A table of density of states near the Fermi level and defect formation energy for niobium vacancies

In this example we computed the density of states near the Fermi level and defect formation energy of 6 niobium vacancies. Every calculation used r2SCAN and was run in the unnamed plane-wave code.

```
crystal   crystal structure                                      defect  DOS within 0.4 eV of the Fermi level (states/eV per atom)  defect formation energy (eV)
Nb3AlC2            P6_3/mmc  Nb vacancy (3-fold site), cell of 47 atoms                                                       0.28                           3.9
HfNbC2               P4/mmm                Nb vacancy, cell of 31 atoms                                                       0.23                           6.0
Nb2Co9W                 R3m  Nb vacancy (site 2 of 2), cell of 35 atoms                                                       0.69                           2.2
Nb2AsC             P6_3/mmc                Nb vacancy, cell of 31 atoms                                                       0.28                           3.2
ZrNb3C4                R-3m  Nb vacancy (site 2 of 2), cell of 31 atoms                                                       0.27                           5.0
Nb10Si6C              P-31m  Nb vacancy (site 3 of 3), cell of 33 atoms                                                       0.44                           3.8
```

When we sorted the crystals by density of states near the Fermi level, the defect formation energy mostly went the other way: where the density of states near the Fermi level was higher, the defect formation energy was usually lower. The trend did not hold for every pair. The Nb vacancy in Nb10Si6C had the higher density of states near the Fermi level (0.44 states/eV per atom against 0.28 states/eV per atom), yet its defect formation energy (3.8 eV) was higher than that of the Nb vacancy in Nb2AsC (3.2 eV). The highest defect formation energy in the table belonged to the Nb vacancy in HfNbC2, with 6.0 eV, and the lowest to the Nb vacancy in Nb2Co9W, with 2.2 eV. The defects we considered were neutral. Their energies referred to atoms exchanged with the pure elements.